For 8 gallium-doped crystals that contain palladium, the distance to the site's neighbours, change in volume per atom, density of states near the Fermi level and substitution energy are given in the following table. The values were obtained from calculations with PBE in VASP.

| crystal | crystal structure | defect | mean distance to neighbours (Å) | change in volume (%) | DOS within 0.4 eV of the Fermi level (states/eV per atom) | substitution energy (eV) |
|---|---|---|---|---|---|---|
| LiPdPt6 | P4/mmm | Ga-doped, cell of 32 atoms | 2.76 | 0.644 | 1.058 | −0.02 |
| PdPb2 | I4/mcm | Ga-doped, cell of 24 atoms | 3.40 | −1.543 | 0.496 | −0.02 |
| PdRuSi4 | R-3m | Ga-doped, cell of 24 atoms | 2.73 | 1.030 | 0.393 | 0.16 |
| PdSi | P2_13 | Ga-doped, cell of 32 atoms | 2.83 | 0.034 | 0.380 | −0.65 |
| ZnAl4Pd | I222 | Ga-doped, −1.2% biaxial strain in the (100) plane, cell of 24 atoms | 2.66 | 0.162 | 0.336 | 0.15 |
| InPd5As | P4/mmm | Ga-doped, cell of 28 atoms | 2.54 | −0.001 | 0.266 | −0.06 |
| Pd4SiGe | P-6 | Ga-doped, cell of 36 atoms | 2.63 | 0.049 | 0.261 | −0.29 |
| Al3Pd2 | P-3m1 | Ga-doped, cell of 30 atoms | 2.59 | 0.184 | 0.246 | 0.46 |

When the crystals are compared in pairs, the one with the higher density of states near the Fermi level usually also has the larger distance to the site's neighbours. The trend does not hold everywhere. Compared with Ga-doped PdPb2, Ga-doped LiPdPt6 has a higher density of states near the Fermi level (1.058 states/eV per atom against 0.496 states/eV per atom), but its distance to the site's neighbours is smaller (2.76 Å against 3.40 Å). The lowest density of states near the Fermi level in this set, 0.246 states/eV per atom, belongs to Ga-doped Al3Pd2, and the highest density of states near the Fermi level, 1.058 states/eV per atom, belongs to Ga-doped LiPdPt6. All defects considered here are neutral. Their energies refer to atoms exchanged with the pure elements.